**Calculated mean nearest-neighbour distance, density and formation energy for a set of crystals that contain lead**

VASP 6.6.1 calculations with PBEsol give the mean nearest-neighbour distance, density and formation energy of the 12 crystals that contain lead listed here.

| crystal | structure | mean nearest-neighbour distance (Å) | density (g/cm³) | formation energy (eV/atom) |
|---|---|---|---|---|
| Mg2CdPbF8 | I4/mmm | 2.2448 | 5.765 | -2.77 |
| HfAl2PbO6 | P4/mmm | 1.9789 | 8.833 | -2.62 |
| Ba3ZrPb2O9 | P4/mmm | 2.2847 | 7.681 | -2.34 |
| BaW2PbO8 | I-4 | 1.9410 | 7.388 | -2.31 |
| CsPbIBrCl | Pmmm | 3.1505 | 4.666 | -1.36 |
| ZnPbSe2 | I4/mcm | 2.6688 | 7.859 | -0.47 |
| LuPb2AsSe6 | P4/mmm | 2.7025 | 6.810 | -0.29 |
| Cd3PbTe4 | Amm2 | 2.8520 | 5.901 | -0.27 |
| Ta3Pb | Pm-3n | 2.7339 | 16.627 | 0.24 |
| HfGe5Pb4 | I-4 | 2.6817 | 7.377 | 0.36 |
| Sn5PbC6 | P3m1 | 2.1847 | 7.415 | 0.87 |
| Si3PbC4 | R3m | 1.8681 | 5.721 | 1.05 |

Across the table, the density gives little indication of the mean nearest-neighbour distance. CsPbIBrCl has the largest mean nearest-neighbour distance (3.1505 Å), Si3PbC4 the smallest (1.8681 Å).